### Computed elastic constant C44 and longitudinal speed of sound of crystals of three elements

Calculated values of the elastic constant C44 and longitudinal speed of sound are reported for 11 crystals of three elements. All calculations were performed with SevenNet at the SevenNet-l3i5 level.

| crystal | structure | C44 (GPa) | longitudinal speed of sound (km/s) |
|---|---|---|---|
| CuBiO2 | P4mm | 5 | 2.75 |
| Eu2TeS | P4/mmm | 17 | 3.33 |
| ThPdSn | half-Heusler | 21 | 3.60 |
| FeNiW6 | Pm-3 | 58 | 4.55 |
| Co2RhIr | P3m1 | 98 | 5.53 |
| V2SnC | P6_3/mmc | 45 | 5.59 |
| Sc3CuO | Pm-3m | 38 | 5.74 |
| VCoSi | half-Heusler | 44 | 6.99 |
| NbAlO4 | I-4m2 | 49 | 7.61 |
| HfTi2C3 | I4/mmm | 151 | 7.79 |
| VMnN2 | R-3m | 105 | 8.14 |

The upper end of the longitudinal speed of sound range is occupied by VMnN2 (8.14 km/s) and the lower end by CuBiO2 (2.75 km/s). In most cases, the elastic constant C44 is higher where the longitudinal speed of sound is higher.

One counterexample is found in Sc3CuO, whose longitudinal speed of sound is higher than that of FeNiW6 (5.74 km/s against 4.55 km/s) while its elastic constant C44 is lower (38 GPa against 58 GPa). For the 3 crystals that contain vanadium, the longitudinal speed of sound averages 6.91 km/s, against 5.11 km/s for all other entries.